# Calculated effective hole mass and volume per atom of crystals that contain lead

We calculated the effective hole mass and volume per atom for 10 crystals that contain lead with PBEsol in VASP. The results are given in the table.

```
crystal       structure  hole mass (mₑ)  volume per atom (Å³)
Cs2Pb2I3Cl3        Pmmm           0.153                 42.03
BaZrSnPbO6         Pmm2           0.701                 14.19
CsKPb2Br6          Amm2           0.262                 38.35
Hg3PbF8           Pm-3m           2.482                 14.83
GePb3Te4            R3m           0.218                 32.44
MoPb2O5            C2/m           2.030                 17.21
HfSi3PbO9         P-6c2           1.111                 13.63
Mg2Zn3PbTe6        P3m1           0.498                 32.16
Cs2Pb2Br3Cl3      P-4m2           0.154                 37.97
CdPbSeS            P3m1           0.656                 31.32
```

On the whole, the effective hole mass was smaller where the volume per atom was larger. For Hg3PbF8 compared with HfSi3PbO9, the tendency was reversed. The volume per atom was 14.83 Å³ against 13.63 Å³, while the effective hole mass was 2.482 mₑ against 1.111 mₑ, so Hg3PbF8 had the larger volume per atom and still the larger effective hole mass. Reading down the column, we found the largest volume per atom for Cs2Pb2I3Cl3 (42.03 Å³) and the smallest volume per atom for HfSi3PbO9 (13.63 Å³).